Below you'll find density of states near the Fermi level and Fermi velocity of 12 elemental crystals, as calculated with SCAN in GPAW. All calculations start from structures already relaxed with r2SCAN.

| crystal | DOS within 0.2 eV of the Fermi level (states/eV per atom) | mean Fermi velocity (×10⁵ m/s) |
|---|---|---|
| Sc (fcc) | 1.95 | 2.778 |
| Pd (fcc) | 2.04 | 2.959 |
| V (hcp) | 1.73 | 3.070 |
| V (fcc) | 1.54 | 3.589 |
| V (bcc) | 1.74 | 4.047 |
| Re (hcp) | 0.79 | 5.714 |
| Rh (fcc) | 1.21 | 6.441 |
| Ir (fcc) | 0.81 | 8.405 |
| Cu (hcp) | 0.31 | 9.979 |
| Si (I4_1/amd) | 0.33 | 13.199 |
| Sn (I4_1/amd) | 0.45 | 13.266 |
| Al (I4_1/amd) | 0.47 | 14.439 |

- Of all entries, Pd shows the highest density of states near the Fermi level, 2.04 states/eV per atom, and Cu the lowest, 0.31 states/eV per atom.
- Mostly, the crystals with a higher Fermi velocity show a lower density of states near the Fermi level.
- Against the tendency, Al and Cu stand the other way round in density of states near the Fermi level: Al has the higher Fermi velocity (14.439 ×10⁵ m/s vs. 9.979 ×10⁵ m/s), but a density of states near the Fermi level of 0.47 states/eV per atom, which is higher than 0.31 states/eV per atom.
- Averaged over the 3 crystals that contain vanadium, the density of states near the Fermi level is 1.67 states/eV per atom, compared with 0.93 states/eV per atom for the rest.